## Results for point defects in crystals that contain zinc: gap between filled and empty levels and maximum shift of a host atom

The table lists the gap between filled and empty levels and maximum shift of a host atom of 7 point defects in crystals that contain zinc, calculated with PBE in VASP.

```
crystal,crystal structure,defect,gap between filled and empty levels (eV),max. shift of a host atom (Å)
MgZn2Hg3S6,P3m1,"S interstitial, cell of 37 atoms",0.405,1.10
Mg2Zn3O5,R3m,"Mg interstitial, cell of 31 atoms",0.516,0.82
ZnCdTe2,P-4m2,"O interstitial, cell of 33 atoms",0.820,0.60
ZnCdHgTe3,Imm2,"Cd vacancy, cell of 29 atoms",0.000,0.32
ZnCd3Se2S2,P3m1,"S-on-Se antisite (next to 3 Cd and 1 Zn), cell of 32 atoms",0.793,0.11
Mg3ZnO4,P-6m2,"Zn-on-Mg antisite (site 1 of 2), cell of 32 atoms",1.857,0.05
MgZn5O6,Cm,"Mg-on-Zn antisite (site 5 of 5), cell of 24 atoms",1.261,0.03
```

Sorting by gap between filled and empty levels roughly reverses the order by maximum shift of a host atom: a larger gap between filled and empty levels mostly goes with a smaller maximum shift of a host atom. The tendency does not hold for the Mg interstitial in Mg2Zn3O5 and the Cd vacancy in ZnCdHgTe3. With a gap between filled and empty levels of 0.516 eV against 0.000 eV, the Mg interstitial in Mg2Zn3O5 still has a maximum shift of a host atom of 0.82 Å, which is larger than the 0.32 Å of the Cd vacancy in ZnCdHgTe3. The largest maximum shift of a host atom in the table belongs to the S interstitial in MgZn2Hg3S6 (1.10 Å), the smallest to the Mg-on-Zn antisite in MgZn5O6 (0.03 Å).